For 11 point defects in crystals that contain tantalum, the change in volume per atom and distance to the site's neighbours were calculated with PET-OMat-S, using UPET. The results are given in the following table.

```
crystal,crystal structure,defect,change in volume (%),mean distance to neighbours (Å)
Ta3Nb3C2N,P3,25% S,4.2,2.3623
TiTaAl4,Amm2,"Ge-doped, cell of 36 atoms",0.0,2.8583
Ta3Nb5N8,P3m1,4.17% O,0.1,2.2780
TaAlO4,P2/c,"Zr-doped, cell of 24 atoms",1.5,2.1187
TiTaMo2Si8,C222,6.25% Ga,0.8,2.6896
Ti3TaSi4,Pmmm,"Sn-doped, cell of 32 atoms",2.0,2.9187
TaSiC2,P3m1,"Ga-doped, cell of 36 atoms",1.3,2.0890
LiTaO3,R3c,"Se-doped, cell of 40 atoms",2.3,2.4895
ZrTaB2,R-3m,12.5% Cl,3.4,2.5156
Ti7TaC4,R3m,"Nb-doped, cell of 48 atoms",0.1,2.1664
TaNbP2,Pc,"Ge-doped, cell of 32 atoms",0.7,2.6094
```

The distance to the site's neighbours ranges from 2.0890 Å for Ga-doped TaSiC2 to 2.9187 Å for Sn-doped Ti3TaSi4. The distance to the site's neighbours does not follow the change in volume per atom in any evident way here. The mean distance to the site's neighbours is 2.2059 Å among the 3 crystals that contain carbon and 2.5597 Å among the remainder.